Calculated effective electron mass and effective hole mass of crystals of three elements

Below are the effective electron mass and effective hole mass of 18 crystals of three elements, obtained from PBEsol+D3(BJ) calculations in SIESTA. The mean atomic mass is independent of the calculations, being determined by the formula.

```
crystal,structure,mean atomic mass (u),electron mass (mₑ),hole mass (mₑ)
Na4SnO3,Cc,32.3,1.469,2.022
Si5SnN8,Pm,26.5,0.635,1.614
Ba2MgO3,P-3m1,57.8,0.518,0.986
KLaTe2,R-3m,108.3,0.431,0.425
Al2SeS,R3m,41.2,0.418,0.437
CaMgS2,P4/mmm,32.1,0.327,0.426
Al5As2P3,R3m,37.8,0.314,0.303
SnSiO4,Pmn2_1,35.1,0.290,1.893
Mg5SeS4,I-4m2,32.9,0.239,0.999
Ga3AlN4,I-42m,36.5,0.216,0.475
MgBeSe2,P6_3mc,47.8,0.196,0.527
ZnSnO3,R32,46.4,0.178,1.631
Al3Sb2As,I-4m2,66.6,0.161,0.194
Zn3TeS2,P3m1,64.6,0.135,0.246
Al2SbAs,R3m,62.7,0.114,0.206
AlIn5P6,P3m1,65.6,0.094,0.216
GaInSe2,R3m,85.6,0.063,0.101
Ga3AlAs4,I-42m,67.0,0.062,0.135
```

Ordered by effective hole mass, the crystals fall roughly into the same order of effective electron mass. ZnSnO3 is an exception: its effective hole mass is larger than that of KLaTe2 (1.631 mₑ against 0.425 mₑ), yet its effective electron mass is smaller (0.178 mₑ against 0.431 mₑ). At the top of the effective electron mass scale stands Na4SnO3 with 1.469 mₑ, at the bottom Ga3AlAs4 with 0.062 mₑ.